# Crystals of three elements: density of states near the Fermi level, Fermi velocity and volume per atom

The following table gathers the density of states near the Fermi level, Fermi velocity and volume per atom of 6 crystals of three elements. All values come from calculations with PBE+D3, carried out in CP2K.

```
crystal  structure  DOS within 0.2 eV of the Fermi level (states/eV per atom)  mean Fermi velocity (×10⁵ m/s)  volume per atom (Å³)
Lu2BiAs       R-3m                                                       0.18                             6.9                25.981
CuPS2         Amm2                                                       0.32                             5.1                15.714
In2AsN        P3m1                                                       0.20                             3.4                22.053
CuBiS2        Amm2                                                       0.25                             4.4                20.124
CaSiGe         R3m                                                       0.20                             4.3                22.892
Cu2SeBr        R3m                                                       0.54                             3.7                21.584
```

The volume per atom is largest for Lu2BiAs, where it reaches 25.981 Å³, and smallest for CuPS2, where it comes to 15.714 Å³. In most cases, a crystal with a higher density of states near the Fermi level has a smaller volume per atom, though this should be read as a tendency rather than a strict rule. Looking closely, Cu2SeBr and CuPS2 do not fit the pattern. The density of states near the Fermi level is 0.54 states/eV per atom for Cu2SeBr and 0.32 states/eV per atom for CuPS2, while the volume per atom is 21.584 Å³ for Cu2SeBr and 15.714 Å³ for CuPS2, so the volume per atom of Cu2SeBr is larger.